Each of the 9 crystals of space group I4/mmm that contain cobalt below appears with its minimum optical phonon frequency and transverse speed of sound. The values come from calculations with PET-OMat-S in UPET 0.3.1.

| crystal | min. optical phonon at Γ (cm⁻¹) | transverse speed of sound (km/s) |
|---|---|---|
| Co3Pd2Pt2 | 57 | 2.35 |
| Mn2Co3Pt2 | 70 | 2.94 |
| Co4Pt5 | 72 | 2.27 |
| Co2Ag | 110 | 2.39 |
| VCo2Si2 | 116 | 3.20 |
| CoCu2 | 146 | 2.47 |
| Co2NiPt | 150 | 2.73 |
| FeCo8 | 162 | 3.13 |
| Co5Ni4 | 163 | 3.27 |

The minimum optical phonon frequency ranges from 57 cm⁻¹ for Co3Pd2Pt2 to 163 cm⁻¹ for Co5Ni4. The minimum optical phonon frequency and the transverse speed of sound mostly rise together in this table. Co2Ag and Mn2Co3Pt2 run against this trend: Co2Ag has the higher minimum optical phonon frequency (110 cm⁻¹ against 70 cm⁻¹), yet its transverse speed of sound is lower, 2.39 km/s against 2.94 km/s. The comparison of Co2NiPt with VCo2Si2 gives a further counterexample. Here Co2NiPt has the higher minimum optical phonon frequency (150 cm⁻¹ against 116 cm⁻¹), and its transverse speed of sound nonetheless is lower (2.73 km/s against 3.20 km/s). Of the crystals in the table, 4 contain platinum. Their mean minimum optical phonon frequency is 87 cm⁻¹, against 139 cm⁻¹ for the remainder.